# Crystals of two elements: formation energy and density of states near the Fermi level

Below, the table shows the formation energy and density of states near the Fermi level of 9 crystals of two elements, as we calculate them with LDA in GPAW 26.7.0. Unlike the other columns, the mean atomic mass is not a calculated result but follows from the formula.

\begin{tabular}{lrrrr}
\hline
crystal & structure & mean atomic mass (u) & formation energy (eV/atom) & DOS within 0.2 eV of the Fermi level (states/eV per atom) \\
\hline
MnW3 & R-3m & 152 & 0.1288 & 0.80 \\
Al5Ga2 & C2/m & 39 & 0.0122 & 0.37 \\
Al7Ag & Fm-3m & 37 & -0.0110 & 0.30 \\
TaMo4 & I4/m & 113 & -0.1056 & 0.48 \\
GaRu & CsCl type & 85 & -0.3177 & 0.84 \\
AlP & rock salt & 29 & -0.3924 & 0.33 \\
LiBi & CsCl type & 108 & -0.4120 & 0.34 \\
Sr2Hg & I4/mmm & 125 & -0.4500 & 0.74 \\
NbO2 & I4\_1/amd & 42 & -2.9537 & 0.24 \\
\hline
\end{tabular}

Crystals with a higher mean atomic mass tend to have a higher density of states near the Fermi level as well. TaMo4 does not follow this trend. Its mean atomic mass is higher than that of GaRu (113 u against 85 u), but its density of states near the Fermi level is lower (0.48 states/eV per atom against 0.84 states/eV per atom). If we split the table, the 3 crystals that contain aluminium reach a mean density of states near the Fermi level of 0.33 states/eV per atom, and the rest reach 0.57 states/eV per atom.